### Volume per atom and density of crystals of three elements

For 8 crystals of three elements, the table gives the volume per atom and density as calculated with PBE+D3 in VASP 6.6.1. We take the mean atomic mass from the formula, so it does not depend on the calculations.

| crystal | mean atomic mass (u) | volume per atom (Å³) | density (g/cm³) |
|---|---|---|---|
| LaIrSi3 (I4mm) | 83.1 | 17.8 | 7.8 |
| BiClO (P4/nmm) | 86.8 | 19.1 | 7.5 |
| BaTiO3 (P4mm) | 46.6 | 13.2 | 5.9 |
| RbCdF3 (cubic perovskite) | 51.0 | 18.1 | 4.7 |
| CaMn2P2 (P-3m1) | 42.4 | 16.4 | 4.3 |
| Ti3AlC (Pm-3m) | 36.5 | 14.2 | 4.3 |
| MgAl2C2 (P-3m1) | 20.5 | 11.3 | 3.0 |
| BPO4 (I-4) | 17.6 | 10.7 | 2.7 |

- Crystals with a higher density tend to have a higher mean atomic mass as well, although the trend is not strict.
- The tendency does not hold for LaIrSi3 and BiClO. With a density of 7.8 g/cm³, LaIrSi3 exceeds BiClO (7.5 g/cm³) in this respect, but its mean atomic mass of 83.1 u is lower than that of BiClO, which is 86.8 u.
- The density equals the mean atomic mass divided by the volume per atom. With the mass in u and the volume in Å³, multiplying by 1.6605 gives the density in g/cm³.